## Defect formation energy, outward shift of the neighbours and maximum gap near the Fermi level of oxygen vacancies

Listed are 13 oxygen vacancies with their defect formation energy, outward shift of the neighbours and maximum gap near the Fermi level, all computed at the r2SCAN level in VASP 6.6.1.

```
crystal    crystal structure                                                     defect  defect formation energy (eV)  mean outward shift of neighbours (Å)  max. gap near the Fermi level (eV)
SiO2                    C2/c                  O vacancy (site 5 of 5), cell of 23 atoms                         5.868                                -0.282                               6.204
B2O3                  P3_121                  O vacancy (site 2 of 2), cell of 44 atoms                         1.771                                -0.291                               5.888
NaHO                    Pbcm                                O vacancy, cell of 23 atoms                         3.969                                -1.042                               4.693
KCaCO3F                P-6m2                                O vacancy, cell of 27 atoms                         4.759                                -0.224                               3.765
SiGeSn2O8                 C2                  O vacancy (site 1 of 4), cell of 23 atoms                         3.671                                -0.059                               3.290
Zr2HfTiO8                 Cm                  O vacancy (site 7 of 8), cell of 35 atoms                         6.369                                 0.024                               2.961
LuScTa2O8                 C2                  O vacancy (site 1 of 4), cell of 23 atoms                         6.260                                -0.015                               2.551
SiGe2SnO8                 P2  O vacancy (next to 1 Ge, 1 Si and 1 Sn), cell of 23 atoms                         4.452                                -0.089                               2.412
BiSbO4                  C2/c                  O vacancy (3-fold site), cell of 35 atoms                         3.471                                 0.108                               2.268
Ta2O5                   C2/c                  O vacancy (site 3 of 3), cell of 27 atoms                         2.410                                -0.005                               2.193
MgZn5O6                 C222                 O vacancy (next to 4 Zn), cell of 23 atoms                         4.236                                -0.181                               2.072
PbSb2O6                P-31m                                O vacancy, cell of 26 atoms                         3.720                                -0.053                               1.840
MnWO4                   P2/c         O vacancy (next to 1 Mn and 2 W), cell of 23 atoms                         5.410                                 0.005                               0.918
```

The O vacancy in Zr2HfTiO8 has the highest defect formation energy in the table (6.369 eV), the O vacancy in B2O3 the lowest defect formation energy (1.771 eV). No clear link between defect formation energy and outward shift of the neighbours appears here. Only neutral defects are considered, and atoms are exchanged with the pure elements in computing their energies.